## Films that contain selenium: ionisation energy, electron affinity and band gap

For 12 films that contain selenium, the table gives the ionisation energy, electron affinity and band gap as calculated in GPAW at the HSE06@PBE level. The crystal structures were relaxed with PBE before these calculations.

\begin{tabular}{lrrrrr}
\hline
crystal & crystal structure & film & ionisation energy (eV) & electron affinity (eV) & band gap (eV) \\
\hline
ZnCd3Se2S2(010) & Cm & 10.4 Å & 6.42 & 4.15 & 2.3 \\
Ge3TeSeS(010) & Cm & 8.0 Å & 5.18 & 4.03 & 1.1 \\
ZnCdSe2(11-20) & R3m & 8.4 Å & 6.36 & 4.01 & 2.3 \\
Cd3TeSe2(11-20) & P3m1 & 6.7 Å & 6.03 & 3.93 & 2.1 \\
Pb3Te2Se(10-10) & P-3m1 & 15.8 Å & 4.92 & 3.86 & 1.1 \\
BaAg2SnSe4(001) & I222 & 4.3 Å & 6.29 & 3.79 & 2.5 \\
GeSnTeSe(11-20) & R3m & 4.2 Å & 5.18 & 3.66 & 1.5 \\
Zn3Se2S(11-20) & P3m1 & 6.0 Å & 6.55 & 3.50 & 3.1 \\
SnPbSeS(11-20) & R3m & 8.5 Å & 4.88 & 3.40 & 1.5 \\
ZnBeSe2(11-20) & P3m1 & 5.8 Å & 6.64 & 3.24 & 3.4 \\
Ca2Zn2SeS3(11-20) & P3m1 & 6.3 Å & 5.97 & 2.56 & 3.4 \\
PbSeO3(001) & P2\_1/m & 12.8 Å & 6.75 & 2.30 & 4.5 \\
\hline
\end{tabular}

There is a tendency for the band gap to be larger when the ionisation energy is higher. ZnCd3Se2S2(010) and Ca2Zn2SeS3(11-20) go against this tendency. ZnCd3Se2S2(010) has the higher ionisation energy (6.42 eV against 5.97 eV), yet its band gap is smaller: 2.3 eV against 3.4 eV. The mean band gap is 1.5 eV among the 4 crystals that contain tellurium and 2.9 eV among the rest.